Summary: densities of states near the Fermi level of crystals of space group F-43m

I calculated the densities of states near the Fermi level of 19 crystals of space group F-43m with LAK, using VASP 6.6.1, and the values are collected below. Before these calculations, the structures were relaxed with PBEsol. Only the mean atomic mass is not a calculated quantity here, since it follows from the formula.

| crystal | mean atomic mass (u) | DOS within 0.2 eV of the Fermi level (states/eV per atom) |
|---|---|---|
| CuAgAuSn | 121.77 | 0.22 |
| SrCaScIrO6 | 46.09 | 0.25 |
| CoCuAgSn | 87.26 | 0.28 |
| CuAgPdSn | 99.14 | 0.29 |
| SrHfNbPbO6 | 66.22 | 0.35 |
| NiCuAgSn | 87.20 | 0.36 |
| NiAg2Sn | 98.29 | 0.38 |
| SrCaScGeO6 | 34.13 | 0.46 |
| SrCaScReO6 | 45.49 | 0.47 |
| SrCaScTcO6 | 36.56 | 0.54 |
| SrLaTiFeO6 | 42.62 | 0.54 |
| TaRuWMo | 140.45 | 0.61 |
| LuNi4Sn | 88.08 | 0.76 |
| NbCo4W | 85.41 | 0.79 |
| CeZrNi4 | 77.69 | 1.30 |
| TiNbCo4 | 62.75 | 1.41 |
| HfCo4Mo | 85.03 | 1.49 |
| TiCo4Mo | 63.26 | 1.58 |
| NbCo4Mo | 70.76 | 1.62 |

I find no clear link between the mean atomic mass and the density of states near the Fermi level in this set. At the top of the range in density of states near the Fermi level is NbCo4Mo with 1.62 states/eV per atom, at the bottom CuAgAuSn with 0.22 states/eV per atom. NbCo4W and HfCo4Mo are almost equal in mean atomic mass, at 85.41 u and 85.03 u. Their densities of states near the Fermi level, 0.79 states/eV per atom and 1.49 states/eV per atom, are clearly apart. Averaged over the 4 crystals that contain molybdenum, the density of states near the Fermi level is 1.32 states/eV per atom, against 0.56 states/eV per atom for the rest.